# Results for crystals of space group Pm: maximum zone-centre phonon frequencies without LO shift

The table lists the maximum zone-centre phonon frequencies without LO shift of 16 crystals of space group Pm, calculated with PBEsol in VASP 6.6.1. The mean atomic mass in the table was obtained from the chemical formula and was not a result of the calculations.

| crystal | mean atomic mass (u) | max. phonon at Γ, no LO shift (cm⁻¹) |
|---|---|---|
| Pb4SeS3 | 125.49 | 115 |
| GeSnTe2 | 111.63 | 123 |
| MgZnCd2Te4 | 103.11 | 259 |
| AlGaIn2Sb4 | 101.67 | 310 |
| Cd4TeSeS2 | 90.04 | 268 |
| GeSnSe2 | 87.32 | 137 |
| Ga6Sb3AsP2 | 76.71 | 338 |
| Mg4CdHgAs4 | 70.99 | 275 |
| Zn3HgS4 | 65.62 | 340 |
| GeSnS2 | 63.86 | 268 |
| Ag2TeH2O | 60.23 | 3553 |
| WSnO5 | 54.65 | 876 |
| Al8SbAs7 | 53.88 | 370 |
| Ta3VO10 | 53.84 | 990 |
| Mg2ZnCdS4 | 44.33 | 360 |
| SiGeSn2O8 | 38.84 | 836 |

Crystals with a higher maximum zone-centre phonon frequency without LO shift generally had a lower mean atomic mass, although the trend was not strict. An exception was Ag2TeH2O, whose maximum zone-centre phonon frequency without LO shift of 3553 cm⁻¹ exceeded the 360 cm⁻¹ of Mg2ZnCdS4, while its mean atomic mass of 60.23 u was higher than the 44.33 u of Mg2ZnCdS4.

Moving down the group gave a continuous decrease in the maximum zone-centre phonon frequency without LO shift (GeSnS2 268 cm⁻¹, GeSnSe2 137 cm⁻¹, GeSnTe2 123 cm⁻¹). A mean maximum zone-centre phonon frequency without LO shift of 1564 cm⁻¹ was found for the 4 crystals that contain oxygen, against 264 cm⁻¹ for the others.